Calculations were carried out with CP2K 2026.2 at the PBE level for 14 crystals of space group P-6. The densities obtained are listed below. Unlike the other quantities, the mean atomic mass follows from the composition alone and was not obtained from the calculations.

| crystal | mean atomic mass (u) | density (g/cm³) |
|---|---|---|
| Ti3Sn3N8 | 43.7 | 4.6 |
| Zr3Sn3N8 | 53.0 | 5.0 |
| Hf3Sn3N8 | 71.7 | 6.9 |
| ZrTaN2 | 75.0 | 10.0 |
| TaNbN2 | 75.5 | 10.9 |
| ScRh6AsP3 | 75.5 | 8.5 |
| TaNbMoP3 | 77.1 | 8.3 |
| TaReMoP3 | 92.7 | 10.4 |
| Ta3Co3SiGe2 | 99.2 | 11.8 |
| CdHgPbSe3 | 126.2 | 7.3 |
| Hf3Ru3BiAsP | 128.2 | 12.2 |
| CdW6SnSe6 | 129.1 | 9.6 |
| Ta3Ir3SiGe2 | 143.7 | 15.3 |
| Ta3Pt3SiGe2 | 144.6 | 15.0 |

Where the density is higher, the mean atomic mass is mostly higher too. Not every pair fits. For TaNbN2 the density is 10.9 g/cm³ and the mean atomic mass is 75.5 u. For CdHgPbSe3 they are 7.3 g/cm³ and 126.2 u. The mean atomic mass of TaNbN2 is lower, although its density is higher. The volume per atom of CdHgPbSe3 is 28.637 Å³, against 11.506 Å³ for TaNbN2. Because density is the mean atomic mass divided by the volume per atom, this larger volume makes CdHgPbSe3 the less dense crystal, even though its atoms are the heavier. The extremes of the density are given by Ta3Ir3SiGe2 with 15.3 g/cm³ at the upper end and by Ti3Sn3N8 with 4.6 g/cm³ at the lower end.

It is known that PBE usually gives slightly larger volumes than measured, which leads to slightly too low densities.